# On the exciton binding energy and energy of the first bright exciton of crystals of four elements

For 8 crystals of four elements, the exciton binding energy and energy of the first bright exciton were calculated in VASP 6.6.1 with G0W0+BSE, and the table collects the results. The geometries used here came from an earlier relaxation with r2SCAN. Unlike the other columns, the mean atomic mass was fixed by the formula alone.

| crystal | structure | binding energy of the lowest direct exciton (eV) | mean atomic mass (u) | first bright exciton (eV) |
|---|---|---|---|---|
| Ba2ZrTiO6 | P4/mmm | 0.47 | 51 | 3.142 |
| Cd2BiSbO6 | R3 | 0.51 | 65 | 3.053 |
| ZrAl2PbO6 | R32 | 0.55 | 45 | 3.893 |
| Zr2SiGeO8 | I-4m2 | 0.87 | 34 | 6.787 |
| Li8GeSnO8 | Amm2 | 1.05 | 21 | 5.040 |
| CuBC4N4 | P-43m | 1.56 | 18 | 3.807 |
| CaZnC2O6 | R-3 | 2.46 | 23 | 6.585 |
| CaMgC2O6 | R-3 | 3.36 | 18 | 6.908 |

CaMgC2O6 had the largest exciton binding energy, 3.36 eV, and Ba2ZrTiO6 the smallest, 0.47 eV. Where the mean atomic mass was higher, the exciton binding energy was usually smaller.

This did not hold for Cd2BiSbO6 and Ba2ZrTiO6. Cd2BiSbO6 had a higher mean atomic mass (65 u, against 51 u for Ba2ZrTiO6), and yet its exciton binding energy was larger: 0.51 eV against 0.47 eV. Across the table, the 3 crystals that contain carbon had a mean exciton binding energy of 2.46 eV, and the others one of 0.69 eV.